Here we turn to 6 crystals that contain zirconium. Their shear modulus, minimum optical phonon frequency and density of states near the Fermi level, as listed in the table, come from calculations with LDA performed in CP2K.

```
crystal,structure,shear modulus (GPa),min. optical phonon at Γ (cm⁻¹),DOS within 0.2 eV of the Fermi level (states/eV per atom)
ZrTe2,CdI2 type,24.0,104,0.316
ZrTiPTe2,R3m,33.8,77,0.434
ZrSnSe4,P2/m,17.8,38,0.251
ZrMoN2,P-6m2,143.2,140,0.577
ZrZn3,Cu3Au type,55.5,106,0.632
ZrTiN,Pmn2_1,109.0,61,0.508
```

At the upper end of the shear modulus values stands ZrMoN2 with 143.2 GPa. The lower end is held by ZrSnSe4, with 17.8 GPa. The table shows a general tendency for the shear modulus to rise with the density of states near the Fermi level, even if individual crystals depart from it. Counter to this trend, the density of states near the Fermi level of ZrZn3 (0.632 states/eV per atom) is higher than that of ZrMoN2 (0.577 states/eV per atom), and yet the shear modulus of ZrZn3 (55.5 GPa) is lower than that of ZrMoN2 (143.2 GPa).